I calculated the minimum direct gaps of 8 crystals with the antifluorite structure with mBJ, using VASP, and collected the results in the following table. All crystals had first been relaxed with PBEsol, and these structures were then used for the calculations. No calculation was needed for the mean atomic mass, as it was obtained from the formula of each crystal.

```
crystal  minimum direct gap (eV)  mean atomic mass (u)
Mg2Ge                      1.671                    40
Mg2Si                      2.373                    26
K2Se                       4.593                    52
Na2S                       5.012                    26
Na2O                       5.122                    21
K2S                        5.287                    37
Li2S                       5.881                    15
Li2O                       7.503                    10
```

I found that a larger minimum direct gap usually went together with a lower mean atomic mass. K2S and Mg2Si went against this. With 5.287 eV, K2S had a larger minimum direct gap than Mg2Si, which had 2.373 eV. Even so, the mean atomic mass of K2S, 37 u, was higher than that of Mg2Si, 26 u. For Li2S 5.881 eV, Na2S 5.012 eV, K2S 5.287 eV, where one element was exchanged for the one below it in its group, the minimum direct gap showed no steady trend.